**Crystals of three elements, calculated volume per atom, formation energy and density**

The table lists volume per atom, formation energy and density for 11 crystals of three elements, calculated with LDA in SIESTA. Mean atomic masses are taken from the formulas, not from the calculations.

```
crystal           volume per atom (Å³)  mean atomic mass (u)  formation energy (eV/atom)  density (g/cm³)
Ga5Sb3P2 (Imm2)                 24.519                  77.6                       -0.19            5.254
Ga3In2As5 (C2)                  24.479                  81.3                       -0.28            5.518
PbSnS2 (R-3m)                   24.470                  97.5                       -0.63            6.617
AlAuBr4 (R-3m)                  23.690                  90.6                       -0.72            6.350
PtWSe4 (P2/m)                   20.755                 115.8                       -0.15            9.265
Cd3Pd3Sb2 (Pm)                  18.697                 112.5                       -0.24            9.992
InAg6Au (P4/mmm)                16.840                 119.9                       -0.05           11.820
CoRu2Mo (P-6m2)                 12.964                  89.3                        0.13           11.433
Zr2CN (Fmmm)                    12.137                  52.1                       -1.75            7.130
Hf2Ti2N3 (R3m)                  11.512                  70.7                       -2.07           10.194
Mn3GaC (Pm-3m)                  10.437                  49.3                       -0.14            7.845
```

- Crystals with a larger volume per atom mostly have a lower density.
- InAg6Au departs from this. Its volume per atom is larger than that of Mn3GaC (16.840 Å³ against 10.437 Å³), yet its density is higher (11.820 g/cm³ against 7.845 g/cm³).
- The higher density of InAg6Au despite its larger volume per atom follows from its mean atomic mass, 119.9 u compared with 49.3 u for Mn3GaC.
- Ga5Sb3P2 has the largest volume per atom in the table, 24.519 Å³. The smallest volume per atom, 10.437 Å³, belongs to Mn3GaC.